### Calculated volume per atom, effective electron mass and density for a set of crystals of three elements

Here we give the volume per atom, effective electron mass and density for 13 crystals of three elements. These are calculated values, obtained with PBE in VASP. Unlike the other columns, the mean atomic mass comes from the formula alone, not from the calculations.

```
crystal      structure  volume per atom (Å³)  electron mass (mₑ)  mean atomic mass (u)  density (g/cm³)
WGeO4             Pnna                13.685                 2.6                    53              6.5
CaZrO3             R-3                13.969                 1.9                    36              4.3
MnCO3             R-3c                10.507                 1.7                    23              3.6
Sr2ZrO4           Pbam                15.328                 0.7                    47              5.1
TaNbS5              Cm                28.933                 0.6                    62              3.6
Hf3Si3N8            Pm                13.601                 0.6                    52              6.4
TiPtSi    half-Heusler                17.089                 0.5                    90              8.8
BeSnP2           I-42d                20.116                 0.3                    47              3.9
RbBiSe2           R-3m                33.103                 0.2                   113              5.7
Al6Sb5P             Cm                28.434                 0.1                    67              3.9
Al3SbAs2            Cm                25.697                 0.1                    59              3.8
Ga2InP3         Cmc2_1                22.580                 0.1                    58              4.3
Ga2InN3         P6_3mc                13.171                 0.1                    49              6.2
```

The largest volume per atom in the table, 33.103 Å³, is found for RbBiSe2. At the other end, MnCO3 has the smallest volume per atom, 10.507 Å³. In this set, a larger volume per atom generally comes with a higher mean atomic mass, although the relation is not strict. Compare BeSnP2 and WGeO4. The volume per atom of BeSnP2 (20.116 Å³) is larger than that of WGeO4 (13.685 Å³), but the mean atomic mass of BeSnP2 (47 u) is lower than that of WGeO4 (53 u). The same kind of exception appears for CaZrO3 and Ga2InN3. With 13.969 Å³, CaZrO3 has a larger volume per atom than Ga2InN3, which has 13.171 Å³. Even so, the mean atomic mass of CaZrO3 (36 u) is lower than that of Ga2InN3 (49 u). Averaged over the 4 crystals that contain oxygen, the volume per atom is 13.372 Å³. For the remaining crystals the mean is 22.525 Å³.